## Record of band gaps for crystals that contain copper

Below: band gaps for 9 crystals that contain copper, as calculated with revPBE in GPAW 26.7.0. Structures used here came from an earlier relaxation with r2SCAN. Mean atomic masses were taken from the formulas, not from the calculations.

| crystal | mean atomic mass (u) | band gap (eV) |
|---|---|---|
| Cu2AuBi (F-43m) | 133 | 0.0 |
| AlCu3Ag4 (Pmm2) | 81 | 0.0 |
| NbCu3Te2S2 (Cmm2) | 75 | 1.1 |
| TaCuN2 (R-3m) | 68 | 0.5 |
| NbCu3Se2S2 (Cmm2) | 63 | 1.5 |
| NbCu3S2O2 (Cmm2) | 47 | 1.3 |
| LaAl2Cu3O6 (C2/m) | 40 | 2.0 |
| ScAlCu2O4 (C2/m) | 33 | 2.0 |
| AlCuO2 (R-3m) | 31 | 1.9 |

Averaged over the 4 crystals that contain oxygen, the band gap was 1.8 eV, against 0.6 eV for the rest. A larger band gap tended to go with a lower mean atomic mass in this table. Against this tendency, the mean atomic mass of LaAl2Cu3O6 (40 u) was higher than that of AlCuO2 (31 u), even though LaAl2Cu3O6 had the larger band gap (2.0 eV against 1.9 eV). Measured band gaps are usually larger than those from revPBE.